Comparing maximum zone-centre phonon frequency without LO shift, estimated Vickers hardness, density and elastic constant C13 across crystals that contain aluminium

All of the numbers in the following table come from calculations with PET-MAD-S 1.6, run in UPET 0.3.1. They give the maximum zone-centre phonon frequency without LO shift, estimated Vickers hardness, density and elastic constant C13 of 15 crystals that contain aluminium.

| crystal | structure | max. phonon at Γ, no LO shift (cm⁻¹) | estimated Vickers hardness (GPa) | density (g/cm³) | C13 (GPa) |
|---|---|---|---|---|---|
| Al4GaN5 | I-4 | 727.59 | 19.31 | 3.9 | 145.1 |
| AlGa2As2N | P3m1 | 575.39 | 6.48 | 5.0 | 49.5 |
| AlGa4As5 | I-4m2 | 382.20 | 6.08 | 4.9 | 45.9 |
| AlB3AsP3 | P3m1 | 749.25 | 14.11 | 3.3 | 41.3 |
| AlInP2 | R3m | 413.42 | 5.48 | 3.7 | 38.6 |
| GaAlSb2 | P-4m2 | 322.15 | 4.06 | 4.8 | 38.0 |
| Al2BSbP2 | P3m1 | 662.26 | 7.93 | 3.5 | 37.2 |
| Al3Ga2AsP4 | R3m | 464.82 | 6.98 | 3.3 | 36.6 |
| Al5As2P3 | R3m | 465.04 | 6.68 | 2.9 | 36.1 |
| Al3Ga2As5 | R3m | 387.15 | 6.03 | 4.3 | 32.1 |
| Al5Sb3As2 | R3m | 360.27 | 4.71 | 4.0 | 29.8 |
| AlGa3Sb2P2 | P3m1 | 427.09 | 5.54 | 4.6 | 29.6 |
| Al7Sb6As | R3m | 353.62 | 4.24 | 4.1 | 28.2 |
| Al2In4Sb5P | P3m1 | 398.59 | 3.50 | 5.1 | 26.7 |
| Al3Ga3Sb5P | P3m1 | 375.20 | 4.82 | 4.7 | 26.6 |

There is a clear trend between the maximum zone-centre phonon frequency without LO shift and the estimated Vickers hardness. On the whole, the crystals with a higher maximum zone-centre phonon frequency without LO shift also show a higher estimated Vickers hardness. The comparison of AlInP2 with AlGa4As5 goes against the trend. Although AlInP2 has the higher maximum zone-centre phonon frequency without LO shift of the two, 413.42 cm⁻¹ rather than 382.20 cm⁻¹, its estimated Vickers hardness is lower: 5.48 GPa against 6.08 GPa. Reading down the column, we find that the estimated Vickers hardness is highest for Al4GaN5, at 19.31 GPa, and lowest for Al2In4Sb5P, at 3.50 GPa.